# Formation energy and volume per atom of crystals that contain tungsten

This exercise uses 17 crystals that contain tungsten. Their formation energy and volume per atom come from calculations with PBE+D3(BJ) in the unnamed code.

```
crystal      structure  formation energy (eV/atom)  volume per atom (Å³)
W3MoS2O6            Cm                     -1.6231                  13.3
VWS4             P-3m1                     -0.9822                  16.9
ReWS4            P-6m2                     -0.6695                  17.1
W4Mo3SnS16       P-6m2                     -0.7710                  18.0
Nb3WSe2S6         P3m1                     -1.0223                  19.0
ReW3Se6S2         P3m1                     -0.5357                  19.0
NbWSe2S2          P3m1                     -0.8719                  19.2
W2Se3S           P-6m2                     -0.6531                  19.2
W2Se3S            P3m1                     -0.6439                  19.5
NbW3Se8          P-6m2                     -0.6251                  20.1
VWTe2S2           P3m1                     -0.5541                  20.2
W3MoSe8             Pm                     -0.4820                  20.3
Ti3W2MoSe12      P-62m                     -0.7852                  20.4
NbW3Te4S4          R3m                     -0.5457                  20.8
W2Te3Se           P3m1                     -0.1711                  23.1
W2Mo2Te7Se          Pm                     -0.2090                  24.1
WMoSe6            P4cc                     -0.0726                  27.6
```

Of all the crystals, WMoSe6 has the largest volume per atom. It is 27.6 Å³. At the other end stands W3MoS2O6, with 13.3 Å³. Crystals with a higher formation energy mostly have a larger volume per atom as well. Compare ReW3Se6S2 and Ti3W2MoSe12. The formation energy is higher for ReW3Se6S2, -0.5357 eV/atom against -0.7852 eV/atom. Still, the volume per atom of ReW3Se6S2 is smaller, 19.0 Å³ against 20.4 Å³. The mean volume per atom is 18.4 Å³ for the 11 crystals that contain sulfur. For the others it is 22.6 Å³.